Here is a table of 8 films that contain oxygen with their electron affinity, band gap and ionisation energy, all calculated with HSE06@PBE in GPAW. Before these calculations, the structures had been relaxed with a different method, r2SCAN.

| crystal | crystal structure | film | electron affinity (eV) | band gap (eV) | ionisation energy (eV) |
|---|---|---|---|---|---|
| CsAuO(100) | Cmcm | 11.6 Å | 1.364 | 2.239 | 3.603 |
| In2O3(0001) | R-3c | 12.3 Å | 4.669 | 2.683 | 7.352 |
| CdSeO4(100) | Pmn2_1 | 6.6 Å | 4.986 | 4.144 | 9.130 |
| CaLaAlO4(100) | I4mm | 3.7 Å | 1.294 | 4.470 | 5.765 |
| SiGeO4(001) | P2_1/c | 7.0 Å | 3.564 | 4.882 | 8.446 |
| HfO2(001) | Pnma | 13.0 Å | 3.387 | 5.500 | 8.887 |
| NaCNO(11-20) | R3m | 5.2 Å | 1.288 | 5.694 | 6.981 |
| YAsO4(001) | I4_1/a | 11.1 Å | 2.873 | 5.817 | 8.690 |

- The largest electron affinity in the table belongs to CdSeO4(100) (4.986 eV), and the smallest to NaCNO(11-20) (1.288 eV).
- In most cases, a crystal whose ionisation energy is higher also has an electron affinity that is larger.
- The trend does not hold everywhere. HfO2(001) has a higher ionisation energy than In2O3(0001) (8.887 eV vs. 7.352 eV), and still its electron affinity (3.387 eV) is smaller than that of In2O3(0001) (4.669 eV).
- NaCNO(11-20) and CsAuO(100) are another exception: NaCNO(11-20) has the higher ionisation energy of the two (6.981 eV against 3.603 eV), yet its electron affinity is smaller, at 1.288 eV compared with 1.364 eV for CsAuO(100).